Below, 14 films that contain phosphorus are compared by their work function, mean nearest-neighbour distance and density of states near the Fermi level. Every entry is a calculated result, obtained with r2SCAN in the unnamed code.

```
crystal             crystal structure                    film  work function (eV)  mean nearest-neighbour distance (Å)  DOS within 0.2 eV of the Fermi level (states/eV per atom)
ThNi2P2(100)                   P4/nmm                   8.1 Å                 4.0                               2.3653                                                      0.444
Pd3P(010)                        Pnma                   3.7 Å                 4.6                               2.2965                                                      0.743
TiWPC(11-20)                      R3m                   9.4 Å                 4.2                               2.1648                                                      0.465
HfP(11-20)                   P6_3/mmc                   7.3 Å                 4.0                               2.5065                                                      0.516
Sr2SnBiP2(110)                   P4mm                  12.6 Å                 3.7                               2.6850                                                      0.282
AlIn2SbP2(100)                   I4mm                   7.4 Å                 4.9                               2.4983                                                      0.281
Ta2BP(11-20)                     R-3m                  10.0 Å                 4.4                               2.2857                                                      0.309
MoP(11-20)                  NiAs type                  12.9 Å                 4.6                               2.3913                                                      0.539
LaNiBP(100)                    P4/nmm                   6.0 Å                 3.4                               2.1383                                                      0.529
MgZnCuP2(11-20)                     –  8 Å, Cu at the surface                 5.0                               2.3624                                                      0.372
Nb4As3P(010)                       Cm                   5.1 Å                 4.5                               2.5017                                                      0.687
CuPSe(001)                       Pnma                   8.0 Å                 5.2                               2.2042                                                      0.554
Ta5Nb10P6N9(10-10)                  –   7 Å, P at the surface                 4.2                               2.2582                                                      0.592
In2SbP(11-20)                       –   8 Å, P at the surface                 4.6                               2.7097                                                      0.451
```

The work function does not follow the density of states near the Fermi level in any evident way. Sr2SnBiP2(110) and AlIn2SbP2(100) have nearly the same density of states near the Fermi level, at 0.282 states/eV per atom and 0.281 states/eV per atom. Their work functions, however, differ clearly: 3.7 eV and 4.9 eV. The work function ranges from 3.4 eV for LaNiBP(100) to 5.2 eV for CuPSe(001).